# Table of change in volume per atom and distance to the site's neighbours for point defects in crystals that contain oxygen

We calculated the change in volume per atom and distance to the site's neighbours of 20 point defects in crystals that contain oxygen with PET-OMat-S. The runs were done in UPET 0.3.1. The table shows the results.

```
crystal,crystal structure,defect,change in volume (%),mean distance to neighbours (Å)
CO2,P3_121,"Al-doped, cell of 54 atoms",4.7,1.7064
Si3Ge2O10,C2,"Al-doped, cell of 30 atoms",4.5,1.7533
AlGaO3,R3c,25% Ge,4.3,2.0845
CoPtO2,R-3m,"Zn-doped, cell of 28 atoms",2.0,2.0281
CuBiTeO,P4/nmm,12.5% N,1.1,2.3003
Sr3V2O8,R-3m,"Rb-doped, cell of 52 atoms",1.1,2.8030
TiNi4SiO8,F-43m,"Ga-doped, cell of 28 atoms",0.4,2.0372
MgZnO2,Pmmm,"Cu-doped, cell of 48 atoms",0.1,2.1556
TiO2,I4_1/amd,"25% V, +0.75% biaxial strain in the (001) plane",0.0,1.9631
Lu2O3,P-3m1,"Hf-doped, −1.5% biaxial strain in the (0001) plane, cell of 30 atoms",-0.2,2.1993
SrZrO3,Pnma,25% Na,-0.4,2.8291
ScGaO3,R3c,"Ti-doped, cell of 40 atoms",-0.6,2.0213
MgTa2O6,P4_2/mnm,"Ru-doped, cell of 36 atoms",-0.7,1.9741
Nb2O5,C2/c,"Au-doped, cell of 42 atoms",-0.8,2.0255
KIO3,P1,25% Si,-1.2,1.5908
Ba2I2O,Ibam,25% Te,-1.3,3.8446
Ta2O5,Cmmm,"V-doped, cell of 28 atoms",-1.4,1.9425
Ba2TiPbO6,Fm-3m,"Ni-doped, cell of 40 atoms",-1.5,2.0792
HfTi3O8,Pm,"P-doped, cell of 24 atoms",-2.2,2.6474
PbTiO3,I4/m,"Al-doped, cell of 40 atoms",-2.6,1.9028
```

The largest value of the change in volume per atom is 4.7 %, for Al-doped CO2. The smallest is −2.6 %, for Al-doped PbTiO3. In this table, the distance to the site's neighbours does not follow the change in volume per atom in any clear way. Among the crystals, 5 contain titanium. On average, their change in volume per atom is −1.2 %. The remaining crystals average 0.7 %.